For 14 point defects in crystals that contain oxygen, we calculated the maximum gap near the Fermi level and maximum atomic spin moment with r2SCAN+rVV10 as implemented in VASP. The calculations used structures that had previously been relaxed with PBE.

```
crystal    crystal structure                                      defect  max. gap near the Fermi level (eV)  max. spin moment of an atom (μB)
ScFeO3                   R3c         Fe-on-Sc antisite, cell of 40 atoms                                 1.7                              4.04
NiCO3                   R-3c                  Co-doped, cell of 40 atoms                                 1.8                              2.70
InNi2SbO6                 R3                                      25% Zn                                 0.9                              1.68
TiO2                    Pnma                   V-doped, cell of 24 atoms                                 2.2                              0.93
ZrO2                    Pbcn           Zr interstitial, cell of 25 atoms                                 3.0                              0.65
Hf2GeSnO8               Cmm2  Hf vacancy (site 2 of 2), cell of 23 atoms                                 1.8                              0.65
Li5CuSO2              P4/mmm                   N-doped, cell of 36 atoms                                 2.0                              0.55
Ba2ZrSnO6              Fm-3m                   N-doped, cell of 40 atoms                                 3.3                              0.54
Si3GeO8                 C2/m                  Ag-doped, cell of 36 atoms                                 3.0                              0.38
TiSiO4                  Cmmm                  Nb-doped, cell of 24 atoms                                 1.1                              0.31
ZrHfTi2O8               Imm2                  Ta-doped, cell of 36 atoms                                 2.7                              0.28
LiTaO3                  Cmcm                Li vacancy, cell of 29 atoms                                 4.1                              0.19
SiGeO4                  Pnc2                  Ga-doped, cell of 24 atoms                                 3.6                              0.15
LaVO4               I4_1/amd                  Sn-doped, cell of 36 atoms                                 3.2                              0.12
```

Crystals with a larger maximum atomic spin moment tend to have a smaller maximum gap near the Fermi level. A departure from this pattern appears for V-doped TiO2 and Nb-doped TiSiO4. The maximum atomic spin moment is larger for V-doped TiO2 (0.93 μB) than for Nb-doped TiSiO4 (0.31 μB), yet the maximum gap near the Fermi level is larger for V-doped TiO2 (2.2 eV) than for Nb-doped TiSiO4 (1.1 eV).